This section reports calculated values of the mean nearest-neighbour distance and surface energy for 8 films that contain aluminium. All calculations were carried out in MACE at the MACE-MPA-0 level.

| crystal | crystal structure | film | mean nearest-neighbour distance (Å) | surface energy (J/m²) |
|---|---|---|---|---|
| Cr2AlB2(100) | Cmmm | 5.8 Å | 1.9968 | 2.921 |
| AlCo(11-20) | WC type | 8.1 Å | 2.3548 | 1.881 |
| AlNi(11-20) | R-3m | 4.1 Å | 2.4602 | 1.631 |
| Al3Cu4AgPt2(010) | Cm | 8.4 Å | 2.5177 | 1.121 |
| AlCuRu2(100) | Pmn2_1 | 8.6 Å | 2.5706 | 1.669 |
| TiTaAl6(010) | C2/m | 7.6 Å | 2.6685 | 1.901 |
| CaAlCuSb2(11-20) | P3m1 | 6.6 Å | 2.6937 | 0.468 |
| Al2Cd(100) | Immm | 13.0 Å | 2.7850 | 0.577 |

Among the entries, Al2Cd(100) has the largest mean nearest-neighbour distance, at 2.7850 Å, and Cr2AlB2(100) has the smallest mean nearest-neighbour distance, at 1.9968 Å. Ordering the crystals by surface energy shows that the mean nearest-neighbour distance mostly runs the other way. Those with a higher surface energy usually have a smaller mean nearest-neighbour distance. Against this tendency, TiTaAl6(010) has a higher surface energy than AlNi(11-20) (1.901 J/m² and 1.631 J/m²) but a larger mean nearest-neighbour distance (2.6685 Å and 2.4602 Å).